### Worked example: density of states near the Fermi level, mean nearest-neighbour distance and band gap for crystals that contain lanthanum

Each row of the table is one of 15 crystals that contain lanthanum. The columns give density of states near the Fermi level, mean nearest-neighbour distance and band gap, calculated with PBE and the program CP2K 2026.2.

| crystal | structure | DOS within 0.2 eV of the Fermi level (states/eV per atom) | mean nearest-neighbour distance (Å) | band gap (eV) |
|---|---|---|---|---|
| LaBi | rock salt | 0.2 | 3.335 | 0.00 |
| La2PtO4 | I4/mmm | 0.3 | 2.251 | 0.00 |
| LaIn5Ir | P4/mmm | 0.3 | 2.965 | 0.00 |
| LaNiBN | P4/nmm | 0.4 | 1.906 | 0.00 |
| LaNiSi2 | Cmcm | 0.4 | 2.550 | 0.00 |
| LaFePO | P4/nmm | 0.4 | 2.298 | 0.00 |
| LaMgHg2 | Heusler | 0.4 | 3.237 | 0.00 |
| LaB2 | P6/mmm | 0.6 | 2.253 | 0.00 |
| La2Pd3IrGe4 | P4mm | 0.6 | 2.676 | 0.00 |
| LaAl2Sb2 | P-3m1 | 0.6 | 2.884 | 0.00 |
| LaGaNi4 | P-6m2 | 0.7 | 2.545 | 0.00 |
| LaRuSi | P4/nmm | 0.7 | 2.669 | 0.00 |
| LaTaFe4Si4 | C2/m | 0.9 | 2.368 | 0.00 |
| La3Sn | Cu3Au type | 1.2 | 3.608 | 0.00 |
| LaScSi | I4/mmm | 1.3 | 3.002 | 0.00 |

Does the mean nearest-neighbour distance follow the density of states near the Fermi level? For these crystals, no clear pattern emerges. For La3Sn the mean nearest-neighbour distance is 3.608 Å, the largest value in the table. For LaNiBN it is 1.906 Å, the smallest value.

Measured band gaps are usually larger than those calculated with PBE. These results do not show which crystals can actually be made. Some of the crystals are known only from calculations.